Crystals of space group R-3m: density of states near the Fermi level and formation energy

Values of density of states near the Fermi level and formation energy for 10 crystals of space group R-3m follow. They were calculated with PBE in GPAW.

```
crystal    DOS within 0.2 eV of the Fermi level (states/eV per atom)  formation energy (eV/atom)
ScAlP2                                                           0.1                      -0.868
Li3Al2                                                           0.2                      -0.194
Li3Ga2                                                           0.2                      -0.320
Li3In2                                                           0.2                      -0.318
In2SN                                                            0.2                       0.057
HfAlC2                                                           0.5                      -0.129
Ti2Co3Ag                                                         1.5                       0.001
Cu3Rh3Sn2                                                        0.6                      -0.079
ZnPbSe2                                                          0.0                      -0.448
Y2AlAg5                                                          0.6                      -0.295
```

In most cases a crystal with a higher formation energy also has a higher density of states near the Fermi level. The trend does not hold for In2SN and Y2AlAg5. In2SN has the higher formation energy, 0.057 eV/atom against -0.295 eV/atom, but its density of states near the Fermi level is lower, 0.2 states/eV per atom against 0.6 states/eV per atom.